The table below lists the volume per atom and band gap of 12 crystals that contain aluminium, all of which were calculated with PBE+D3(BJ) in SIESTA.

| crystal | structure | volume per atom (Å³) | band gap (eV) |
|---|---|---|---|
| AlGaIn2Se6 | P-6m2 | 24.98 | 0.000 |
| AlInO3 | R-3c | 10.14 | 1.950 |
| AlGa2InP4 | I-42m | 21.79 | 1.501 |
| Al2In3Sb2As3 | R3m | 29.11 | 0.000 |
| Al2Ga2As3P | Cm | 22.55 | 1.099 |
| GaAlN2 | R3m | 11.05 | 2.724 |
| AlGa7SbP7 | Cm | 21.52 | 0.429 |
| AlGa3In2As6 | P3m1 | 25.29 | 0.000 |
| AlCuSe2 | I-42d | 21.93 | 1.204 |
| AlInSbAs | R3m | 29.12 | 0.158 |
| Al2SbAs | P3m1 | 26.25 | 0.405 |
| Al3AsP2 | Imm2 | 21.27 | 1.435 |

Splitting the table into the 4 crystals that contain antimony and the rest, we obtain mean band gap values of 0.248 eV and 1.239 eV, respectively. The band gap and the volume per atom broadly move in opposite directions, so that crystals whose band gap is larger usually have a smaller volume per atom. An exception to the trend appears when AlCuSe2 is compared with AlGa7SbP7. The band gap of AlCuSe2, 1.204 eV, is larger than that of AlGa7SbP7, 0.429 eV, and still its volume per atom is larger, 21.93 Å³ against 21.52 Å³. In the results for AlInSbAs and AlGaIn2Se6, the expected ordering is broken once more, as the volume per atom of AlInSbAs, 29.12 Å³, is larger than the 24.98 Å³ of AlGaIn2Se6, even though AlInSbAs has the larger band gap, with 0.158 eV compared with 0.000 eV.